# Crystals that contain magnesium: density and Poisson's ratio

We take 18 crystals that contain magnesium and compare their density and Poisson's ratio, calculated with MACE-MPA-0 using MACE.

| crystal | structure | density (g/cm³) | Poisson's ratio |
|---|---|---|---|
| MgAgAsS3 | Cc | 3.641 | 0.326 |
| Mg8Si2GeSn | I4/mmm | 2.707 | 0.256 |
| MgRh | CsCl type | 6.861 | 0.273 |
| MgTe | wurtzite | 3.658 | 0.342 |
| Mg6ScAl2GaO12 | Pm | 3.301 | 0.384 |
| Mg3Cd3Se4S2 | Cm | 3.990 | 0.345 |
| LuMgZn2 | Heusler | 7.070 | 0.248 |
| LuMg | CsCl type | 6.361 | 0.287 |
| MgTiO3 | C2/c | 3.090 | 0.315 |
| MgHfO3 | C2/m | 6.493 | 0.319 |
| MgZnGeSnO6 | R3 | 5.707 | 0.309 |
| Mg5ZnS6 | Cmmm | 2.988 | 0.234 |
| Ca2MgTe3 | Cc | 3.267 | 0.379 |
| BaMgGa | P4/nmm | 4.044 | 0.261 |
| MgHfIn2O6 | P-3m1 | 6.750 | 0.369 |
| MgZn2CuO4 | Pm | 4.790 | 0.379 |
| CaMgSn2O6 | R3 | 5.211 | 0.290 |
| MgSnPbTe3 | P3m1 | 6.395 | 0.277 |

In this table, Poisson's ratio and density show no clear relation. The Poisson's ratio barely separates MgTiO3 (0.315) from MgHfO3 (0.319). The density does: 3.090 g/cm³ against 6.493 g/cm³. The Poisson's ratio spans from Mg5ZnS6, at 0.234, to Mg6ScAl2GaO12, at 0.384.